Let us work through a set of 12 crystals of space group Pmc2_1. Their mean nearest-neighbour distance and minimum direct gap were calculated with Quantum ESPRESSO 7.5 at the PBEsol level and are listed below. One column is different: the mean atomic mass is simply taken from the formula of each crystal.

| crystal | mean nearest-neighbour distance (Å) | minimum direct gap (eV) | mean atomic mass (u) |
|---|---|---|---|
| LiHS | 1.73 | 3.264 | 13.34 |
| ScAlN2 | 1.94 | 2.240 | 24.99 |
| CaF2 | 2.25 | 6.720 | 26.02 |
| ScGaN2 | 1.98 | 2.537 | 35.67 |
| InAlN2 | 1.96 | 1.321 | 42.45 |
| LiTeH | 2.06 | 1.793 | 45.18 |
| AgHS | 1.74 | 1.191 | 46.98 |
| Zn2SeS | 2.35 | 1.616 | 60.45 |
| GaAlAs2 | 2.45 | 0.979 | 61.64 |
| InAlSb2 | 2.70 | 0.505 | 96.33 |
| Cd2TeSe | 2.69 | 0.456 | 107.85 |
| Pb2TeSe | 3.02 | 0.362 | 155.24 |

Reading down the minimum direct gap column, CaF2 has the largest value at 6.720 eV, and Pb2TeSe has the smallest at 0.362 eV. As a rule, a larger minimum direct gap tends to come with a lower mean atomic mass in this table, though not in every case. An exception appears with CaF2 and LiHS. Although CaF2 has the larger minimum direct gap (6.720 eV against 3.264 eV), its mean atomic mass of 26.02 u is higher than the 13.34 u of LiHS.